For 20 crystals that contain yttrium we calculated the formation energy and band gap with PBEsol, using VASP, and the results are collected in the table below.

| crystal | structure | formation energy (eV/atom) | band gap (eV) |
|---|---|---|---|
| Y2SeC | R-3m | −1.24 | 0.000 |
| YIn3N4 | P2_1/m | −0.38 | 0.606 |
| YCuS2 | R-3m | −1.30 | 1.674 |
| YSc2N3 | Immm | −1.97 | 0.000 |
| YTaSi2O8 | I-4 | −3.04 | 3.422 |
| Y4AlN5 | R-3m | −1.66 | 0.216 |
| Y2Al3SiSn | Cm | −0.51 | 0.000 |
| YTaW3Mo | R3m | 0.10 | 0.000 |
| YSc2N3 | P-3m1 | −1.98 | 0.000 |
| Lu3YO6 | R3 | −3.55 | 3.730 |
| LaYGa2S6 | P4/mmm | −0.99 | 0.000 |
| KYZr2O6 | P4/mmm | −3.19 | 2.663 |
| YTa3Mn3Ge6 | P6mm | −0.32 | 0.000 |
| La2YScO6 | P-3m1 | −3.23 | 1.566 |
| GdY2N3 | P-3m1 | −1.84 | 0.000 |
| Y2MgNiCu | Cmmm | −0.31 | 0.000 |
| LaY3Pt4Bi4 | Cm | −1.04 | 0.000 |
| SrYGaO4 | I4mm | −2.81 | 3.701 |
| YAgF4 | R-3m | −3.02 | 2.150 |
| Y2VInO7 | Cm | −2.82 | 3.101 |

The formation energy is highest for YTaW3Mo (0.10 eV/atom) and lowest for Lu3YO6 (−3.55 eV/atom). There is a general tendency for the band gap to be smaller where the formation energy is higher. YIn3N4 and YSc2N3 (Immm) go against this tendency: with a formation energy of −0.38 eV/atom, YIn3N4 exceeds YSc2N3 (Immm) (−1.97 eV/atom) in this respect, yet its band gap, 0.606 eV, is larger than that of YSc2N3 (Immm), 0.000 eV. For the 6 crystals that contain oxygen, the mean formation energy comes to −3.11 eV/atom, and for the rest it comes to −1.18 eV/atom. Whether every one of these crystals can actually be made is not something these calculations show, and some are known only on paper.